# Band gap, electron affinity and ionisation energy of single layers that contain sulfur

We report the band gap, electron affinity and ionisation energy of 9 single layers that contain sulfur. The values were obtained from LDA calculations in VASP.

```
crystal     band gap (eV)  electron affinity (eV)  ionisation energy (eV)
W3MoS8                1.9                    4.10                    5.99
W3MoSe2S6             1.8                    4.00                    5.81
Ga3TeSeS              1.7                    3.96                    5.68
HfPt2S6               1.4                    4.82                    6.27
ZrHfPtS6              1.2                    5.12                    6.36
TaVPbS6               0.5                    5.78                    6.26
Hf3Se5S               0.4                    5.27                    5.65
TaVGeS6               0.3                    5.57                    5.82
GeBi2Te2S2            0.2                    5.09                    5.31
```

The largest band gap in the table belongs to W3MoS8, at 1.9 eV, and the smallest band gap to GeBi2Te2S2, at 0.2 eV. Crystals with a larger band gap tend to have a smaller electron affinity. A departure from this pattern appears for TaVPbS6 and GeBi2Te2S2. The band gap is larger for TaVPbS6 (0.5 eV) than for GeBi2Te2S2 (0.2 eV), yet the electron affinity is larger for TaVPbS6 (5.78 eV) than for GeBi2Te2S2 (5.09 eV). The same kind of deviation occurs for W3MoS8 and Ga3TeSeS. W3MoS8 shows the larger band gap of the two, 1.9 eV compared with 1.7 eV. Its electron affinity is still larger than that of Ga3TeSeS, 4.10 eV compared with 3.96 eV.